Calculated with BEEF-vdW in VASP 6.6.1: formation energy, density and volume per atom of 12 crystals that contain iridium.

| crystal | structure | formation energy (eV/atom) | density (g/cm³) | volume per atom (Å³) |
|---|---|---|---|---|
| Cu2Ir | CdI2 type | 0.061 | 13.29 | 13.3 |
| PtIrMo6 | Pm-3 | -0.074 | 12.70 | 15.7 |
| VIr4W3 | Imm2 | -0.231 | 18.84 | 15.1 |
| VIr2W | Imma | -0.320 | 17.47 | 14.7 |
| Al4CuIr | Pmmn | -0.409 | 5.98 | 16.8 |
| Al4CuIr | P4/mmm | -0.410 | 5.98 | 16.8 |
| V3Ir4W | Imm2 | -0.419 | 16.02 | 14.3 |
| Ti3Ir | Pm-3n | -0.551 | 8.83 | 15.8 |
| PtIrSi2 | Pmc2_1 | -0.676 | 12.29 | 15.0 |
| Al2Ir | antifluorite | -0.682 | 7.95 | 17.1 |
| TiIr3 | Cu3Au type | -0.707 | 17.71 | 14.6 |
| Al4CoIr2 | R-3m | -0.739 | 8.93 | 14.7 |

- Of all entries, Al2Ir shows the largest volume per atom (17.1 Å³) and Cu2Ir the smallest (13.3 Å³).
- As a rule, where the density is higher, the volume per atom is smaller.
- VIr4W3 and Cu2Ir go against this. VIr4W3 has the higher density (18.84 g/cm³ against 13.29 g/cm³), yet its volume per atom is larger: 15.1 Å³ against 13.3 Å³.
- Despite more room per atom, VIr4W3 is the denser one. Its atoms are heavier on average, 171.42 u compared with 106.44 u in Cu2Ir, and since density is mean atomic mass divided by volume per atom, that settles it.
- Also against the tendency: PtIrMo6 has a higher density than Al4CoIr2 (12.70 g/cm³ and 8.93 g/cm³), while its volume per atom is larger (15.7 Å³ and 14.7 Å³).
- Why is PtIrMo6 denser than Al4CoIr2 when its volume per atom is larger? Its mean atomic mass is 120.38 u, against 78.76 u. Density is mean atomic mass divided by volume per atom, so the heavier atoms account for it.